Below are 9 crystals that contain phosphorus. For each one the estimated Vickers hardness, volume per atom and Poisson's ratio were calculated with PBEsol, using VASP.

| crystal | estimated Vickers hardness (GPa) | volume per atom (Å³) | Poisson's ratio |
|---|---|---|---|
| In3SbAsP (P3m1) | 3.62 | 29.3 | 0.309 |
| Al8Sb4As3P (I-4m2) | 5.10 | 25.6 | 0.273 |
| AlIn2As2P (Cm) | 4.90 | 25.3 | 0.285 |
| GaInP2 (R3m) | 6.04 | 22.7 | 0.269 |
| Ga4In3P7 (R3m) | 6.25 | 22.3 | 0.266 |
| AlGa3P3N (R3m) | 8.30 | 17.6 | 0.268 |
| AlGa3P2N2 (P3m1) | 9.00 | 15.5 | 0.279 |
| B3SbAsP (Cm) | 17.95 | 14.2 | 0.161 |
| B3P2N (P3m1) | 23.25 | 9.7 | 0.191 |

There is a trend. A higher estimated Vickers hardness tends to go with a smaller volume per atom. The trend fails for Al8Sb4As3P and AlIn2As2P. Their estimated Vickers hardness values are 5.10 GPa and 4.90 GPa. Their volume per atom values are 25.6 Å³ and 25.3 Å³. The volume per atom of Al8Sb4As3P is larger, although its estimated Vickers hardness is higher. The mean volume per atom is 14.3 Å³ for the 3 crystals that contain nitrogen. For the others it is 23.2 Å³.